In CP2K, we ran PBE calculations on 13 crystals of space group C2. The table holds the resulting minimum direct gap, density and mean nearest-neighbour distance. The column with the mean atomic mass was not calculated in the simulations but taken from the formula of each crystal.

```
crystal     mean atomic mass (u)  minimum direct gap (eV)  density (g/cm³)  mean nearest-neighbour distance (Å)
Ti2SiO6                     24.4                     3.57              2.3                                1.717
TeSe5                       87.1                     0.79              4.9                                2.473
Al2B3Sb5                    69.5                     1.32              5.1                                2.391
Li4YTaO6                    32.8                     4.08              5.2                                2.050
Li4YNbO6                    25.5                     3.42              4.0                                2.064
Si4Ge                       37.0                     1.37              2.9                                2.378
Pb6Te3Se2S                 151.3                     0.45              7.7                                3.067
Li4YVO6                     22.0                     1.82              3.7                                1.988
GeTe4C                      99.2                     0.43              4.7                                2.357
Cu6HS2Cl                    48.2                     0.75              5.4                                1.972
Hf2SiGeO8                   48.8                     4.63              3.4                                1.734
Si4GeSnO12                  27.5                     3.63              3.3                                1.660
ZrSi5Ge6                    55.6                     0.52              3.9                                2.451
```

The minimum direct gap ranges from 0.43 eV for GeTe4C to 4.63 eV for Hf2SiGeO8. Crystals with a larger minimum direct gap tend to have a smaller mean nearest-neighbour distance.

One exception is TeSe5, whose minimum direct gap of 0.79 eV is larger than the 0.43 eV of GeTe4C, whilst its mean nearest-neighbour distance, 2.473 Å, is larger than 2.357 Å. The series Li4YVO6 1.82 eV, Li4YNbO6 3.42 eV, Li4YTaO6 4.08 eV replaces one element by the next one down its group, and each replacement raises the minimum direct gap. If you split the table into the 6 crystals that contain oxygen and the rest, the mean minimum direct gap is 3.52 eV for the first group and 0.80 eV for the second.